The table lists the calculated minimum direct gap and volume per atom of 6 crystals that contain sodium, obtained with PBEsol+D3(BJ) in VASP.

| crystal | structure | minimum direct gap (eV) | volume per atom (Å³) |
|---|---|---|---|
| NaHS | Pbcm | 3.19 | 15.41 |
| NaHS | P2_1/m | 3.35 | 15.53 |
| CsNaPb2Br6 | P4/mmm | 1.31 | 38.73 |
| NaCl | rock salt | 5.24 | 20.69 |
| NaHS | R3m | 3.35 | 15.53 |
| NaAlH4 | I4_1/a | 4.40 | 10.27 |

Among these crystals the volume per atom is largest for CsNaPb2Br6 (38.73 Å³) and smallest for NaAlH4 (10.27 Å³). Across the table, minimum direct gap does not follow volume per atom in any evident way.